For 16 crystals of three elements, the formation energy and density of states near the Fermi level were calculated with VASP 6.6.1 at the PBE level. The results are given in the table. The column for the mean atomic mass is given by the formula and does not depend on the calculations.

| crystal | structure | formation energy (eV/atom) | DOS within 0.2 eV of the Fermi level (states/eV per atom) | mean atomic mass (u) |
|---|---|---|---|---|
| ScTaV4 | F-43m | 0.1167 | 2.29 | 71.6 |
| VFeN2 | R-3m | -0.3580 | 0.86 | 33.7 |
| WMoS6 | P4/mmm | 0.0011 | 0.66 | 59.0 |
| ZrVN | Pmn2_1 | -0.9843 | 0.62 | 52.1 |
| Ti2NbAl5 | Pmm2 | -0.3916 | 0.50 | 40.4 |
| TiNb2N3 | Immm | -1.2628 | 0.45 | 45.9 |
| In4AuSb5 | R3m | -0.0464 | 0.44 | 126.5 |
| Al3In3Ni4 | P2/m | -0.3573 | 0.32 | 66.0 |
| Ta6C2N | P312 | -0.7205 | 0.31 | 124.9 |
| Y2MgGe2 | P4/mbm | -0.8015 | 0.29 | 69.5 |
| CdGeB4 | Pmmm | 0.5452 | 0.25 | 38.0 |
| CoPt2Si6 | P-3m1 | -0.4496 | 0.18 | 68.6 |
| ZrSiH3 | Cmcm | -0.2140 | 0.17 | 24.5 |
| ZnBe4Ag | F-43m | 0.0160 | 0.15 | 34.9 |
| ZnSnSe2 | R-3m | -0.3909 | 0.13 | 85.5 |
| Zn3TeO2 | Imm2 | -0.9171 | 0.10 | 59.3 |

Of all entries, ScTaV4 has the highest density of states near the Fermi level and Zn3TeO2 the lowest, with 2.29 states/eV per atom and 0.10 states/eV per atom respectively. From the values obtained, no clear connection between the density of states near the Fermi level and the formation energy is found. Averaged over the 3 crystals that contain vanadium, the density of states near the Fermi level is 1.26 states/eV per atom. For the remaining crystals, the average is 0.30 states/eV per atom.